This table gathers calculated values of the density, transverse speed of sound and estimated Vickers hardness for 7 crystals that contain silicon. All of them come from MACE-MPA-0 calculations run in MACE.

```
crystal          density (g/cm³)  transverse speed of sound (km/s)  estimated Vickers hardness (GPa)
SiGe7Sn2 (R3m)              5.09                               2.4                                 4
Si3GeSn2N8 (Cc)             4.62                               3.8                                10
Si7Ge8Sn (Cm)               4.14                               3.0                                 6
Si7SnC8 (F-43m)             3.82                               6.0                                21
Si5Ge3 (P-43m)              3.48                               3.6                                 7
Si5Sn (P2/m)                3.17                               3.5                                 6
Si22SnC (P1)                2.58                               4.1                                 7
```

Across the table, crystals with a higher estimated Vickers hardness mostly have a higher transverse speed of sound as well, although the link is not strict. The comparison between Si3GeSn2N8 and Si22SnC departs from this pattern, since Si3GeSn2N8 has the higher estimated Vickers hardness, 10 GPa against 7 GPa, while its transverse speed of sound is lower, 3.8 km/s against 4.1 km/s.

Looking at the transverse speed of sound column, Si7SnC8 stands at the top with 6.0 km/s, whereas SiGe7Sn2, at 2.4 km/s, has the lowest transverse speed of sound of the table. For the 4 entries that contain germanium, the transverse speed of sound averages 3.2 km/s, compared with 4.5 km/s for all other entries.